**Table of minimum direct gaps for crystals of four elements**

The following table holds results for 9 crystals of four elements, namely their minimum direct gaps. These were computed with r2SCAN+SOC in the unnamed code. Before these calculations, the structures had been relaxed with a different method, PBE. The mean atomic mass in the table is not a result of the calculations. It follows directly from the chemical formula.

<table>
<tr><th>crystal</th><th>structure</th><th>mean atomic mass (u)</th><th>minimum direct gap (eV)</th></tr>
<tr><td>Li4CuAgP2</td><td>R3m</td><td>32.6</td><td>1.026</td></tr>
<tr><td>K4ZnSeC</td><td>R3m</td><td>44.7</td><td>0.276</td></tr>
<tr><td>LiLaTiO4</td><td>P4/nmm</td><td>36.8</td><td>2.818</td></tr>
<tr><td>ZrZnCu2S4</td><td>I-4</td><td>51.5</td><td>1.536</td></tr>
<tr><td>Cu2ZnSnS4</td><td>I-4</td><td>54.9</td><td>0.305</td></tr>
<tr><td>Li2BiAsF12</td><td>P-1</td><td>32.9</td><td>3.428</td></tr>
<tr><td>Li2BiAsCl12</td><td>P-1</td><td>45.2</td><td>0.713</td></tr>
<tr><td>Tl2Cd2I3Cl3</td><td>P-4m2</td><td>112.1</td><td>1.772</td></tr>
<tr><td>LuYSe2F2</td><td>R-3m</td><td>76.6</td><td>3.003</td></tr>
</table>

The minimum direct gap ranges from 0.276 eV for K4ZnSeC to 3.428 eV for Li2BiAsF12. For these crystals, the mean atomic mass does not follow the minimum direct gap in any clear way. If only the 3 crystals that contain zinc are considered, the mean minimum direct gap is 0.706 eV. The remaining crystals give a mean of 2.127 eV.